Table of calculated density and volume per atom: crystals that contain nitrogen

The table lists the density and volume per atom of 14 crystals that contain nitrogen, calculated with PET-OMAD-S in UPET 0.3.1.

| crystal | density (g/cm³) | volume per atom (Å³) |
|---|---|---|
| Mg3Al2N4 (C2/c) | 3.121 | 10.814 |
| Mg2SiGeN4 (I-4) | 3.807 | 11.197 |
| SrCa3Zn2N4 (Amm2) | 3.992 | 16.416 |
| YScBN3 (I4mm) | 4.440 | 11.636 |
| Si3Ge2SnN8 (C2) | 4.950 | 11.029 |
| Si3Sn3N8 (Pm) | 4.956 | 13.222 |
| NaNbN2 (R-3m) | 5.046 | 11.839 |
| Sc4AlInN6 (Pmmm) | 5.121 | 10.962 |
| AlIn2BN4 (P3m1) | 5.694 | 11.792 |
| In2PN (Pmn2_1) | 5.744 | 19.848 |
| Ga3InB2N6 (P3m1) | 5.855 | 10.154 |
| InBi3N4 (I4/mmm) | 10.676 | 15.511 |
| Hf5TaCN5 (P3m1) | 14.079 | 11.357 |
| HfW2N3 (P-3m1) | 15.648 | 10.403 |

Across these crystals, knowing the volume per atom tells little about the density. The density follows from the mean atomic mass over the volume per atom. For a mass in u and a volume in Å³, the factor 1.6605 converts the quotient to g/cm³. A close match in volume per atom (11.197 Å³ for Mg2SiGeN4, 11.357 Å³ for Hf5TaCN5) comes with a clear difference in density (3.807 g/cm³ for Mg2SiGeN4, 14.079 g/cm³ for Hf5TaCN5). Whether each of these crystals can actually be made lies outside what such calculations show, and some exist only on paper.